Below, 8 crystals that contain aluminium are compared by their elastic constant C12, elastic constant C44 and Poisson's ratio, each calculated with MACE-MPA-0 as implemented in MACE.

| crystal | structure | C12 (GPa) | C44 (GPa) | Poisson's ratio |
|---|---|---|---|---|
| Al3Ag | Cu3Au type | 61.61 | 6 | 0.4325 |
| AlGaSe3 | R3c | 60.89 | 14 | 0.3519 |
| Zn4AlInO7 | P6_3/mmc | 114.81 | 45 | 0.3439 |
| LaSc2AlO6 | R3 | 128.27 | 53 | 0.3178 |
| AlCo3C | Pm-3m | 116.02 | 75 | 0.3006 |
| Al2Fe6C | P4/mmm | 93.18 | 138 | 0.2993 |
| Al2Cu | antifluorite | 68.29 | 56 | 0.2767 |
| Hf5Al2C3 | R-3m | 89.82 | 104 | 0.2294 |

The highest Poisson's ratio in the table belongs to Al3Ag (0.4325), and the lowest to Hf5Al2C3 (0.2294). There is a general trend for the elastic constant C44 to be lower where the Poisson's ratio is higher. AlCo3C does not fit this tendency: its Poisson's ratio is higher than that of Al2Cu (0.3006 against 0.2767), yet its elastic constant C44 is higher (75 GPa against 56 GPa). Although AlCo3C and Al2Fe6C are almost identical in Poisson's ratio (0.3006 versus 0.2993), they differ noticeably in elastic constant C44 (75 GPa versus 138 GPa).